Crystals that contain titanium: minimum direct gap and effective hole mass

All 14 crystals that contain titanium in the table were run through CP2K with PBEsol to obtain their minimum direct gap and effective hole mass. Structures were relaxed beforehand with PBE. Calculations of this type leave open whether all these crystals can be made, and a number of them exist only on paper.

| crystal | structure | minimum direct gap (eV) | hole mass (mₑ) |
|---|---|---|---|
| Li2TiMoO6 | R3 | 2.766 | 2.062 |
| Zr2TiSiO8 | Cmmm | 1.517 | 1.955 |
| CsLuTi2O6 | Amm2 | 3.248 | 1.911 |
| RbLuTi2O6 | Amm2 | 2.919 | 1.606 |
| NaLuTi2O6 | Amm2 | 2.860 | 1.598 |
| KLuTi2O6 | Amm2 | 2.830 | 1.548 |
| SrTiAl2O6 | R32 | 1.956 | 1.336 |
| Sr2HfTiO6 | P4/mmm | 2.161 | 1.296 |
| Ba2CaTi3O9 | Amm2 | 2.673 | 1.245 |
| PbTiO3 | I4/m | 2.359 | 1.221 |
| Li8TiO6 | R-3 | 3.474 | 1.161 |
| Ti5SnN8 | R-3m | 0.761 | 0.560 |
| ZrTi2Pb3O9 | Cmm2 | 2.788 | 0.539 |
| ZrTiPb2O6 | P4/mmm | 2.135 | 0.433 |

No clear relation between minimum direct gap and effective hole mass shows up in this table. At the top of the range sits Li2TiMoO6, with an effective hole mass of 2.062 mₑ. ZrTiPb2O6 is at the bottom with 0.433 mₑ.